The numbers below are calculated, not measured: distance to the site's neighbours and gap between filled and empty levels for 10 point defects in crystals that contain indium, obtained with HISS in the unnamed code.

```json
[
  {"crystal": "In7As4P3", "crystal structure": "R3", "defect": "Si-doped, cell of 28 atoms", "mean distance to neighbours (Å)": 2.5553, "gap between filled and empty levels (eV)": 0.000},
  {"crystal": "InCuSe2", "crystal structure": "I-42d", "defect": "25% Sb", "mean distance to neighbours (Å)": 2.7505, "gap between filled and empty levels (eV)": 0.767},
  {"crystal": "GaIn3Sb4", "crystal structure": "I-42m", "defect": "B-doped, cell of 32 atoms", "mean distance to neighbours (Å)": 2.3473, "gap between filled and empty levels (eV)": 0.789},
  {"crystal": "InAs", "crystal structure": "zinc blende", "defect": "6.25% Nb", "mean distance to neighbours (Å)": 2.5836, "gap between filled and empty levels (eV)": 0.917},
  {"crystal": "CuInS2", "crystal structure": "I-42d", "defect": "W-doped, cell of 40 atoms", "mean distance to neighbours (Å)": 2.3319, "gap between filled and empty levels (eV)": 0.944},
  {"crystal": "InAgSe2", "crystal structure": "I-42d", "defect": "S-doped, cell of 40 atoms", "mean distance to neighbours (Å)": 2.5250, "gap between filled and empty levels (eV)": 1.482},
  {"crystal": "In2O3", "crystal structure": "R-3c", "defect": "25% Li", "mean distance to neighbours (Å)": 2.2318, "gap between filled and empty levels (eV)": 1.576},
  {"crystal": "In2Si2O7", "crystal structure": "C2/m", "defect": "Hg-doped, cell of 33 atoms", "mean distance to neighbours (Å)": 2.2737, "gap between filled and empty levels (eV)": 1.908},
  {"crystal": "Mg2InSbN4", "crystal structure": "Pmn2_1", "defect": "Na-doped, cell of 64 atoms", "mean distance to neighbours (Å)": 2.2969, "gap between filled and empty levels (eV)": 2.163},
  {"crystal": "In2CdO4", "crystal structure": "spinel", "defect": "25% Ga", "mean distance to neighbours (Å)": 2.0271, "gap between filled and empty levels (eV)": 3.652}
]
```

On the whole, distance to the site's neighbours and gap between filled and empty levels move in opposite directions here. Where the distance to the site's neighbours is larger, the gap between filled and empty levels is usually smaller. Na-doped Mg2InSbN4 and In2O3 with 25% Li go against the trend. The distance to the site's neighbours is larger for Na-doped Mg2InSbN4 (2.2969 Å versus 2.2318 Å), but the gap between filled and empty levels of Na-doped Mg2InSbN4 (2.163 eV) is larger than that of In2O3 with 25% Li (1.576 eV). If you take the 3 entries that contain oxygen, their gap between filled and empty levels averages 2.379 eV. For the others the average is 1.009 eV. If you sort by gap between filled and empty levels, In2CdO4 with 25% Ga comes out on top with 3.652 eV and Si-doped In7As4P3 at the bottom with 0.000 eV.